# Table of density and formation energy for crystals of space group C2/m that contain nitrogen

For each of the 13 crystals of space group C2/m that contain nitrogen below, the density and formation energy were calculated with PBE, using CP2K.

\begin{tabular}{lrr}
\hline
crystal & density (g/cm³) & formation energy (eV/atom) \\
\hline
Sr2ZrCN4 & 4.95 & 0.3144 \\
MgGeC2N4 & 2.92 & -0.1855 \\
ScBiN2 & 8.06 & -0.4244 \\
ScInN2 & 6.29 & -0.7982 \\
Nb2V4N3 & 6.83 & -0.9159 \\
ScGaN2 & 5.50 & -0.9615 \\
Sc3In2N5 & 5.92 & -1.0380 \\
HfTa2Nb4N7 & 11.00 & -1.2043 \\
Ti3V3C2N4 & 5.59 & -1.2176 \\
La4B2N5 & 6.42 & -1.3282 \\
Ti2CN & 5.13 & -1.3885 \\
Y4AlN5 & 5.49 & -1.5108 \\
ScAlN2 & 4.12 & -1.5217 \\
\hline
\end{tabular}

The density ranges from 2.92 g/cm³ for MgGeC2N4 to 11.00 g/cm³ for HfTa2Nb4N7. Knowing the formation energy of a crystal in this set gives little indication of its density. Moving one element down its group gives the series ScAlN2 4.12 g/cm³, ScGaN2 5.50 g/cm³, ScInN2 6.29 g/cm³. The density goes up at each step. HfTa2Nb4N7 and Ti3V3C2N4 have almost the same formation energy (-1.2043 eV/atom and -1.2176 eV/atom) but clearly different values of density (11.00 g/cm³ and 5.59 g/cm³). The 4 crystals that contain carbon have a mean density of 4.65 g/cm³. For the remainder the mean is 6.63 g/cm³.